# Lattice parameter a and density of states near the Fermi level of crystals of space group P-4m2 that contain fluorine

Below are lattice parameter a and density of states near the Fermi level of 6 crystals of space group P-4m2 that contain fluorine. We calculated them with VASP 6.6.1 at the PBEsol level. The mean atomic mass is not a calculated result. It follows from the formula.

| crystal | a (Å) | DOS within 0.2 eV of the Fermi level (states/eV per atom) | mean atomic mass (u) |
|---|---|---|---|
| Y3Si2F | 3.9050 | 0.77 | 57.0 |
| Lu3Si2F | 3.6470 | 0.79 | 100.0 |
| Cu2AsF | 2.9417 | 0.24 | 55.3 |
| Ti3C2F | 2.9019 | 0.89 | 31.1 |
| Cu2PF | 2.8519 | 0.25 | 44.3 |
| Cu2NF | 2.8752 | 0.32 | 40.0 |

- Y3Si2F has the largest lattice parameter a here (3.9050 Å). Cu2PF has the smallest (2.8519 Å).
- The mean atomic mass tends to follow the lattice parameter a. Higher values of one mostly come with higher values of the other.
- Ti3C2F breaks the pattern when set beside Cu2PF. Its lattice parameter a is larger (2.9019 Å against 2.8519 Å). Its mean atomic mass, however, is lower (31.1 u against 44.3 u).
- The 3 crystals that contain copper have a mean lattice parameter a of 2.8896 Å. The others average 3.4846 Å.